The table lists the densities of states near the Fermi level of 6 crystals of three elements, which we calculate with PW91 in FLEUR. The crystal structures come from an earlier relaxation with PBEsol. We take the mean atomic mass from the formula, not from the calculations.

| crystal | mean atomic mass (u) | DOS within 0.2 eV of the Fermi level (states/eV per atom) |
|---|---|---|
| BaGa2H2 (P-3m1) | 56 | 0.1 |
| CoNiGe4 (R-3m) | 68 | 0.3 |
| FeNiB2 (P2_1/m) | 34 | 0.4 |
| TiWC (I-4m2) | 81 | 0.6 |
| RuBiO3 (R3c) | 72 | 0.6 |
| TaAlCo4 (F-43m) | 74 | 1.2 |

Of all entries, TaAlCo4 shows the highest density of states near the Fermi level (1.2 states/eV per atom) and BaGa2H2 the lowest density of states near the Fermi level (0.1 states/eV per atom). We see density of states near the Fermi level and mean atomic mass move together in most rows: a crystal with a higher density of states near the Fermi level usually has a higher mean atomic mass. The tendency does not hold for FeNiB2 and BaGa2H2. Although FeNiB2 has the higher density of states near the Fermi level of the two, 0.4 states/eV per atom against 0.1 states/eV per atom, its mean atomic mass of 34 u is lower than the 56 u of BaGa2H2.